Here is what I got for 8 films that contain gallium. The table lists their electron affinity, minimum direct gap, mean nearest-neighbour distance and surface energy, all calculated with PBE in VASP 6.6.1.

```
crystal,crystal structure,film,electron affinity (eV),minimum direct gap (eV),mean nearest-neighbour distance (Å),surface energy (J/m²)
Al2GaIn2Sb5(11-20),R3m,6.8 Å,4.53,0.4,2.7411,0.4
AlGa4SbAs4(100),Imm2,4.1 Å,3.87,1.0,2.4515,0.4
GaIn2P3(100),I-4m2,6.1 Å,4.64,1.0,2.4788,0.7
Al3Ga2As5(100),Imm2,6.1 Å,4.88,0.6,2.4701,0.7
GaP(11-20),R-3m,7.8 Å,4.12,1.1,2.2870,0.8
GaInN2(100),Pmn2_1,8.5 Å,4.71,0.7,1.9770,1.2
ScAl2Ga3N6(10-10),P31m,14.6 Å,3.70,2.2,1.9088,1.9
GaAlN2(010),Cm,7.9 Å,3.63,2.1,1.8713,1.9
```

The electron affinity ranges from 3.63 eV for GaAlN2(010) up to 4.88 eV for Al3Ga2As5(100). In general, the electron affinity goes down as the minimum direct gap goes up. Where the minimum direct gap is larger, the electron affinity tends to be smaller. It doesn't hold for every pair. For GaInN2(100) I get a minimum direct gap of 0.7 eV and an electron affinity of 4.71 eV, for Al2GaIn2Sb5(11-20) a minimum direct gap of 0.4 eV and an electron affinity of 4.53 eV, so GaInN2(100) has the larger minimum direct gap but its electron affinity is larger. Averaged over the 3 crystals that contain indium, the electron affinity is 4.63 eV. For the rest it is 4.04 eV.